We ran PBE calculations in CP2K 2026.2 for 11 films with (001) faces. The table shows the resulting electron affinity and mean nearest-neighbour distance.

| crystal | crystal structure | film | electron affinity (eV) | mean nearest-neighbour distance (Å) |
|---|---|---|---|---|
| Ca3Pb2Br10(001) | – | 11 Å, Pb at the surface | 3.17 | 2.89 |
| SrSnO3(001) | Pnma | 11.6 Å | 4.95 | 2.16 |
| ZnO(001) | rock salt | 10.7 Å | 4.59 | 2.16 |
| Hf3Se2O4(001) | – | 8 Å, Se at the surface | 4.75 | 2.15 |
| MgO(001) | rock salt | 10.5 Å | 1.49 | 2.13 |
| Sc2AlN3(001) | Immm | 18.3 Å | 2.64 | 2.11 |
| ZrO2(001) | P4_2/mnm | 8.2 Å | 2.22 | 2.02 |
| ZrHfO4(001) | P2_1/c | 5.4 Å | 3.15 | 1.96 |
| ZrTiO4(001) | P2/c | 10.2 Å | 3.86 | 1.93 |
| CaMoO4(001) | – | 8 Å, O at the surface | 4.23 | 1.88 |
| GeO2(001) | – | 7 Å, Ge at the surface | 6.50 | 1.84 |

Plot electron affinity against mean nearest-neighbour distance for these crystals. The points show no clear pattern.